# Table of basal-plane Drude plasma energy and density for crystals of space group R-3m

Table lists 12 crystals of space group R-3m with basal-plane Drude plasma energy and density, calculated with PBEsol in the unnamed plane-wave code.

\begin{tabular}{lrr}
\hline
crystal & basal-plane Drude plasma energy (eV) & density (g/cm³) \\
\hline
Ba2N & 2.63 & 4.8 \\
Sr2N & 3.01 & 3.7 \\
Ca2N & 3.23 & 2.2 \\
NaTiSe2 & 3.23 & 4.7 \\
Sc2TeSe & 3.59 & 5.6 \\
ZrTaSi2 & 4.44 & 7.7 \\
TiVC2 & 4.69 & 5.5 \\
MoB2 & 5.52 & 7.2 \\
Ti2CO & 6.75 & 5.3 \\
Ta2Nb3 & 7.46 & 12.1 \\
ZrHfN2 & 8.48 & 10.7 \\
Ru & 8.51 & 12.6 \\
\hline
\end{tabular}

Of all entries, Ru has the highest basal-plane Drude plasma energy and Ba2N the lowest (8.51 eV and 2.63 eV). Crystals with a higher basal-plane Drude plasma energy mostly have a higher density as well.

Ti2CO vs ZrTaSi2: the basal-plane Drude plasma energy of Ti2CO is higher (6.75 eV vs 4.44 eV), its density lower (5.3 g/cm³ vs 7.7 g/cm³). Contrary to the trend. Ca2N against Ba2N is a further case. The basal-plane Drude plasma energy of Ca2N is higher (3.23 eV against 2.63 eV), while its density, at 2.2 g/cm³, is lower than the 4.8 g/cm³ found for Ba2N.